For 11 crystals of space group F-43m, the elastic constant C11, Fermi velocity and volume per atom were calculated with LDA using GPAW, and the results are collected in the following table. As for the mean atomic mass, it follows from the formula rather than from the calculations.

```
crystal   mean atomic mass (u)  C11 (GPa)  mean Fermi velocity (×10⁵ m/s)  volume per atom (Å³)
TaW2Mo                  161.15        511                             7.9                15.625
TaRuWMo                 140.45        469                             4.1                15.088
LiAgPtSn                107.15        126                            10.6                15.860
LiZnPtSn                 96.53        130                            10.0                15.144
MgAgPdSn                 89.33        123                            11.0                16.901
Li2AgPb                  82.24         63                            10.6                17.406
Li2InAu                  81.42         82                            10.8                16.063
Li2GaAu                  70.14         96                            10.6                14.090
LiMgAgSn                 64.46         72                             8.9                17.580
Fe2CoGe                  60.81        299                             3.4                10.841
Li2InAg                  59.14         70                            10.6                16.252
```

At one end of the range lies TaW2Mo, with an elastic constant C11 of 511 GPa. At the other lies Li2AgPb, with 63 GPa. Where the volume per atom is larger, the elastic constant C11 is mostly lower. An exception to the tendency is found in TaW2Mo and Li2GaAu, where the volume per atom is larger for TaW2Mo (15.625 Å³ versus 14.090 Å³) while the elastic constant C11 of TaW2Mo is higher (511 GPa versus 96 GPa). The 7 crystals that contain lithium have a mean elastic constant C11 of 91 GPa, the others one of 350 GPa. For TaRuWMo, the volume per atom is 15.088 Å³ and the elastic constant C11 is 469 GPa. For LiZnPtSn, the volume per atom is nearly the same at 15.144 Å³, while the elastic constant C11 is clearly different at 130 GPa. Compared with measurement, LDA usually gives slightly smaller volumes and hence slightly higher densities. Some of these crystals exist only on paper, and calculations like these do not show which of them can be made.